## Computed electron affinity, band gap, surface energy and ionisation energy for films with (110) faces

Computed with r2SCAN (VASP): electron affinity, band gap, surface energy and ionisation energy for 8 films with (110) faces.

| crystal | crystal structure | film | electron affinity (eV) | band gap (eV) | surface energy (J/m²) | ionisation energy (eV) |
|---|---|---|---|---|---|---|
| MgSe(110) | zinc blende | 8.4 Å | 3.096 | 3.42 | 0.5 | 6.5 |
| HfSiO4(110) | I4_1/amd | 4.6 Å | 3.611 | 4.57 | 1.5 | 8.2 |
| PbTe(110) | rock salt | 13.7 Å | 3.820 | 1.10 | 0.3 | 4.9 |
| ZnF2(110) | rutile | 10.2 Å | 4.631 | 3.71 | 0.6 | 8.3 |
| InN(110) | zinc blende | 8.9 Å | 4.722 | 0.59 | 1.5 | 5.3 |
| ZnSnAs2(110) | I-42d | 6.2 Å | 4.855 | 0.27 | 0.7 | 5.1 |
| SnS2(110) | I-42d | 13.6 Å | 4.862 | 1.92 | 0.6 | 6.8 |
| Cs2PtBr6(110) | Fm-3m | 15.6 Å | 5.081 | 1.56 | 0.1 | 6.6 |

- Crystals with a higher ionisation energy mostly have a larger band gap too.
- One exception is ZnF2(110). Its ionisation energy is higher than that of HfSiO4(110) (8.3 eV vs 8.2 eV), but its band gap is smaller (3.71 eV vs 4.57 eV).
- MgSe(110) and Cs2PtBr6(110) have nearly the same ionisation energy (6.5 eV, 6.6 eV) but clearly different band gap: 3.42 eV vs 1.56 eV.